### Table: maximum gap near the Fermi level and distance to the site's neighbours of point defects in crystals that contain aluminium

Here you find 16 point defects in crystals that contain aluminium, each with its maximum gap near the Fermi level and distance to the site's neighbours. These numbers come from PBEsol calculations run in the unnamed plane-wave code.

```
crystal      crystal structure                                                             defect  max. gap near the Fermi level (eV)  mean distance to neighbours (Å)
Al6Ge5                    R-3c                                         Si-doped, cell of 44 atoms                                0.20                           2.5374
AlAgO2                    R-3m                                         Cd-doped, cell of 28 atoms                                1.53                           2.2099
ScAlN2                      Cm                                         Pb-doped, cell of 36 atoms                                0.93                           2.2600
Al7GaAs8                 P-4m2                                         Pb-doped, cell of 32 atoms                                0.77                           2.7510
BaAl2O4                 P6_322                                                           8.33% Pb                                2.39                           2.1314
Ga3AlAs4                 P-4m2  Hg-doped, +1% biaxial strain in the (001) plane, cell of 32 atoms                                0.38                           2.5909
AlN                   wurtzite                                         Cd-doped, cell of 72 atoms                                3.57                           2.1536
AlGa3O6                     R3                                         Sn-doped, cell of 40 atoms                                2.79                           2.1258
LiAlO2                P4_12_12                                                           12.5% Mg                                4.19                           2.0099
GaAlN2                    P3m1                                         Sc-doped, cell of 48 atoms                                2.64                           2.0374
LaAlO3                    R-3c                                         Ca-doped, cell of 40 atoms                                4.10                           2.6849
BaAl2Se2S2                Cccm                                          O-doped, cell of 28 atoms                                3.17                           1.7877
GaAlSb2                  I-42d                                         As-doped, cell of 32 atoms                                0.60                           2.5070
Al3InSb2As2                 C2                                          S-doped, cell of 32 atoms                                0.59                           2.5250
Al5In3P8                    Cm                                         Ga-doped, cell of 32 atoms                                1.38                           2.3751
Al2O3                     R-3c                                         Nb-doped, cell of 70 atoms                                4.26                           2.0904
```

The largest maximum gap near the Fermi level in the table belongs to Nb-doped Al2O3, with 4.26 eV, and the smallest to Si-doped Al6Ge5, with 0.20 eV. On the whole, a larger distance to the site's neighbours tends to come with a smaller maximum gap near the Fermi level. An exception: Ca-doped LaAlO3 has a distance to the site's neighbours of 2.6849 Å and Cd-doped AlAgO2 one of 2.2099 Å, so the distance to the site's neighbours of Ca-doped LaAlO3 is larger. Even so, the maximum gap near the Fermi level of Ca-doped LaAlO3 (4.10 eV) is larger than that of Cd-doped AlAgO2 (1.53 eV). Pb-doped Al7GaAs8 and Si-doped Al6Ge5 form a further exception: Pb-doped Al7GaAs8 has the larger distance to the site's neighbours of the two (2.7510 Å against 2.5374 Å), but its maximum gap near the Fermi level is larger than that of Si-doped Al6Ge5 (0.77 eV against 0.20 eV). Splitting the table helps here: the 3 crystals that contain arsenic have an average maximum gap near the Fermi level of 0.58 eV, the other crystals one of 2.44 eV.